Crystals of 5 elements: volume per atom, shear modulus and bulk modulus

Below are the volume per atom, shear modulus and bulk modulus of 9 crystals of 5 elements. All values were calculated at the PET-OMAD-S level with UPET 0.3.1.

\begin{tabular}{lrrrr}
\hline
crystal & structure & volume per atom (Å³) & shear modulus (GPa) & bulk modulus (GPa) \\
\hline
Mg4Cd2Te3Se2S & Cm & 29.4 & 13 & 42 \\
Li2YSbTe3Se & Pm & 26.3 & 19 & 35 \\
BaWMoPbO8 & I-4 & 15.6 & 21 & 65 \\
Zn2Cd2HgSeS4 & Cm & 23.1 & 21 & 63 \\
AlGaIn2Sb2As2 & Pm & 28.5 & 25 & 51 \\
Sc2Ta2Al3GaSi4 & C2 & 16.0 & 37 & 122 \\
TaW3Mo2B2P2 & Pm & 12.8 & 96 & 264 \\
TiNbAl2W2C2 & P3m1 & 13.4 & 112 & 174 \\
YScAlGaN4 & P2/m & 11.3 & 123 & 176 \\
\hline
\end{tabular}

The shear modulus and the bulk modulus broadly rise together. Crystals with a higher shear modulus mostly also have a higher bulk modulus. One departure from the trend: AlGaIn2Sb2As2 has a higher shear modulus than BaWMoPbO8 (25 GPa versus 21 GPa), while its bulk modulus is lower (51 GPa versus 65 GPa). The 3 crystals that contain selenium have a mean shear modulus of 18 GPa, against 69 GPa for the others. The shear modulus ranges from 13 GPa for Mg4Cd2Te3Se2S to 123 GPa for YScAlGaN4.